Computed elastic constant C11, volume per atom and density of crystals that contain indium

Calculations with MACE-MPA-0 in MACE supplied the elastic constant C11, volume per atom and density of the 11 crystals that contain indium shown in the table.

| crystal | structure | C11 (GPa) | volume per atom (Å³) | density (g/cm³) |
|---|---|---|---|---|
| In6SbAs4P | R3 | 80 | 30.037 | 5.3 |
| Sc2InCo | P4/mmm | 145 | 18.913 | 5.8 |
| Nb6GaIn | Pm-3 | 204 | 18.126 | 8.5 |
| Y3In2N5 | R-3m | 279 | 14.074 | 6.7 |
| In5CuO8 | F-43m | 153 | 13.860 | 6.6 |
| YScIn2N4 | R3m | 298 | 13.181 | 6.6 |
| Ga4InN5 | I-4 | 239 | 12.412 | 6.2 |
| Sc2AlInO6 | P-6m2 | 246 | 12.063 | 4.5 |
| Sc3In2N5 | R-3m | 366 | 12.049 | 6.0 |
| Sc2InN3 | I4/mmm | 358 | 12.022 | 5.7 |
| Zn4AlInO7 | P6_3/mmc | 211 | 12.021 | 5.5 |

In most pairs of crystals, the one whose elastic constant C11 is higher has the smaller volume per atom. Take YScIn2N4 and Zn4AlInO7. The elastic constant C11 of YScIn2N4 is higher, 298 GPa against 211 GPa, but its volume per atom, 13.181 Å³, is larger than that of Zn4AlInO7, 12.021 Å³. Among the crystals listed, Sc3In2N5 has the highest elastic constant C11, at 366 GPa, and In6SbAs4P the lowest elastic constant C11, at 80 GPa.